For 10 crystals that contain indium, the table lists minimum direct gap, volume per atom and effective electron mass. These are calculated values, obtained with r2SCAN in VASP 6.6.1.

| crystal | structure | minimum direct gap (eV) | volume per atom (Å³) | electron mass (mₑ) |
|---|---|---|---|---|
| In4As3P | P-43m | 0.30 | 27.77 | 0.02 |
| NbInPt | half-Heusler | 0.71 | 20.24 | 0.16 |
| In5AsP4 | I-4m2 | 0.81 | 26.26 | 0.06 |
| In2BP3 | Imm2 | 0.86 | 20.21 | 0.34 |
| VInO4 | Cmmm | 0.91 | 11.28 | 0.95 |
| AlIn3Cu4O8 | P2/m | 0.93 | 12.76 | 0.51 |
| AlGa4In3N8 | Pm | 1.15 | 12.80 | 0.14 |
| Ga2In3P5 | C2 | 1.45 | 23.37 | 0.10 |
| Y2ScIn3N6 | C2 | 1.80 | 13.16 | 0.19 |
| CaZrIn2O6 | R32 | 3.54 | 13.06 | 0.48 |

There is a general tendency for the effective electron mass to be smaller where the volume per atom is larger. In2BP3 goes against this: its volume per atom is larger than that of AlGa4In3N8 (20.21 Å³ against 12.80 Å³), yet its effective electron mass is larger (0.34 mₑ against 0.14 mₑ). The volume per atom ranges from 11.28 Å³ for VInO4 up to 27.77 Å³ for In4As3P.

Bear in mind that these calculations say nothing about whether every one of these crystals can be made. Some are known only as predictions.